For 12 films with (010) faces, work function and density of states near the Fermi level were calculated with r2SCAN in VASP and are given in the table. The crystal structures had been relaxed with LDA beforehand.

| crystal | crystal structure | film | work function (eV) | DOS within 0.2 eV of the Fermi level (states/eV per atom) |
|---|---|---|---|---|
| TiTaW2(010) | Cmm2 | 6.8 Å | 4.86 | 1.169 |
| TiTaAl4(010) | Amm2 | 3.9 Å | 4.18 | 0.517 |
| TiMo(010) | Cmmm | 4.6 Å | 4.72 | 0.966 |
| NiMo2B2(010) | Immm | 4.5 Å | 5.02 | 0.274 |
| AuSe(010) | C2/m | 7.5 Å | 5.15 | 0.298 |
| HfTiN2(010) | C2/m | 7.7 Å | 3.34 | 0.496 |
| TiO(010) | C2/m | 6.1 Å | 2.72 | 0.355 |
| Ti3AlCu2(010) | Pmmn | 16.7 Å | 3.67 | 0.679 |
| NbW(010) | Cmmm | 9.0 Å | 4.70 | 0.793 |
| CoNiSi2(010) | Pmn2_1 | 5.1 Å | 5.01 | 0.850 |
| W3Mo(010) | Cmmm | 4.4 Å | 4.57 | 0.909 |
| MnCoSi(010) | Pnma | 7.1 Å | 4.69 | 0.497 |

The work function and the density of states near the Fermi level did not follow each other in any clear way here. The largest work function was found for AuSe(010), at 5.15 eV. The smallest work function was that of TiO(010), at 2.72 eV.